The table lists the defect formation energy and outward shift of the neighbours of 6 tin vacancies in crystals that contain carbon, calculated with PBE in GPAW.

```
crystal    crystal structure                                      defect  defect formation energy (eV)  mean outward shift of neighbours (Å)
Si6SnC                   R3m                Sn vacancy, cell of 31 atoms                         1.437                                -0.228
SiSnC2                  P3m1  Sn vacancy (site 1 of 2), cell of 31 atoms                         4.805                                 0.079
Si2SnC3                   Cm  Sn vacancy (site 2 of 2), cell of 23 atoms                         4.718                                 0.088
Si3GeSnC3               Pmm2                Sn vacancy, cell of 31 atoms                         0.190                                 0.163
HfSn3C4                P-43m                Sn vacancy, cell of 31 atoms                         6.257                                 0.240
SnGeSiC                 P3m1                Sn vacancy, cell of 35 atoms                         2.959                                 0.346
```

The outward shift of the neighbours is largest for the Sn vacancy in SnGeSiC and smallest for the Sn vacancy in Si6SnC, at 0.346 Å and -0.228 Å. Across this table, defect formation energy and outward shift of the neighbours are not clearly related. All defects are neutral. Their energies assume that atoms are exchanged with the pure elements.